### Calculated Poisson's ratio, transverse speed of sound and mean nearest-neighbour distance for crystals of space group Imma

The Poisson's ratio, transverse speed of sound and mean nearest-neighbour distance given below were computed for 10 crystals of space group Imma at the PET-OMAD-S level, with UPET used for all runs.

```
crystal	Poisson's ratio	transverse speed of sound (km/s)	mean nearest-neighbour distance (Å)
WSnSe4	0.26	1.6	2.557
ZrTaW	0.38	1.8	2.818
In2AsP	0.30	2.2	2.735
TaVRe	0.36	2.2	2.661
K2Li2TeS	0.23	2.2	2.819
HfSnS4	0.23	2.4	2.544
ZrSnS4	0.23	2.6	2.550
AlCuW	0.28	3.0	2.519
AlGaH6	0.13	4.0	1.734
Ge2SnN4	0.26	4.1	1.959
```

The smallest mean nearest-neighbour distance is obtained for AlGaH6 (1.734 Å) and the largest mean nearest-neighbour distance for K2Li2TeS (2.819 Å). Mean nearest-neighbour distance and transverse speed of sound run roughly against each other: the crystals with a larger mean nearest-neighbour distance mostly have a lower transverse speed of sound.

A counterexample is given by K2Li2TeS and WSnSe4. Although K2Li2TeS has the larger mean nearest-neighbour distance (2.819 Å against 2.557 Å), a higher transverse speed of sound is obtained for it (2.2 km/s against 1.6 km/s). A pair with nearly identical mean nearest-neighbour distance is WSnSe4 and ZrSnS4, at 2.557 Å and 2.550 Å. Their values of transverse speed of sound, 1.6 km/s and 2.6 km/s, are quite different.